# Crystals that contain gold: density of states near the Fermi level and maximum atomic spin moment

For 12 crystals that contain gold we computed the density of states near the Fermi level and maximum atomic spin moment at the PBEsol level in VASP 6.6.1. The results are given in the following table. Before these calculations, all structures were relaxed with PBE. The mean atomic mass needs no calculation of this kind, since the formula fixes it.

```
crystal,structure,mean atomic mass (u),DOS within 0.2 eV of the Fermi level (states/eV per atom),max. spin moment of an atom (μB)
Mn4Zn3Au,P4/mmm,76.61,0.64,3.613
FeNi4Au2,R-3m,97.79,1.46,2.820
Mn2CoAuSb2,R3m,101.55,0.33,3.795
Ni2Au,C2/m,104.79,1.56,0.663
ZrMnInAu,P4mm,114.49,0.79,3.143
ZrInFeAu,P4mm,114.71,0.56,1.596
Ni2AuIr,Pmmm,126.64,1.51,0.305
Fe2Co2Au3Pt,P4mm,126.94,0.61,3.025
CoAu,P4/mmm,127.95,1.31,1.768
Co2Au3,R-3m,141.76,1.17,1.850
CrAu4,I4/m,167.98,0.50,3.613
CoAuPb4,I422,180.78,0.85,1.440
```

Crystals with a larger maximum atomic spin moment tend to have a lower density of states near the Fermi level, though not in every case. One exception is FeNi4Au2 compared with ZrInFeAu: FeNi4Au2 has the larger maximum atomic spin moment of the two (2.820 μB against 1.596 μB), yet its density of states near the Fermi level is higher (1.46 states/eV per atom against 0.56 states/eV per atom). The maximum atomic spin moment is largest for Mn2CoAuSb2 (3.795 μB) and smallest for Ni2AuIr (0.305 μB). Among the 3 crystals that contain manganese, the mean maximum atomic spin moment comes to 3.517 μB. The other crystals reach a mean of 1.898 μB.